# Crystals that contain scandium: formation energy, density and volume per atom

The table gives formation energy, density and volume per atom for 9 crystals that contain scandium, calculated with PBEsol in VASP 6.6.1. Unlike the other columns, mean atomic mass is taken from the formula, not calculated.

```
crystal              formation energy (eV/atom)  density (g/cm³)  mean atomic mass (u)  volume per atom (Å³)
Sc2AlGa2N5 (C2/m)                        -1.129              5.4                    33                 9.997
ScS (rock salt)                          -1.995              3.7                    39                17.105
ScTlTe2 (I4/mcm)                         -0.719              6.6                   126                31.720
Sc2GaInS6 (Cm)                           -1.224              3.7                    47                21.099
ScAuSi (P-62m)                           -0.837              8.8                    90                16.965
Y3Sc2InN6 (P2/m)                         -1.564              5.9                    46                13.008
ScCd2 (cubic Laves)                      -0.196              7.1                    90                21.175
Mg2Sc3AlO8 (R-3m)                        -3.272              3.6                    24                11.296
La2ScInO6 (P2_1/c)                       -3.132              6.6                    53                13.512
```

At the ends of the volume per atom range stand Sc2AlGa2N5, with 9.997 Å³, and ScTlTe2, with 31.720 Å³. As a rule, though not in every case, the crystals with a higher mean atomic mass also have a larger volume per atom. ScAuSi and Sc2GaInS6 go against this tendency. The mean atomic mass of ScAuSi is 90 u and that of Sc2GaInS6 is 47 u, but the volume per atom of ScAuSi, 16.965 Å³, is smaller than that of Sc2GaInS6, 21.099 Å³.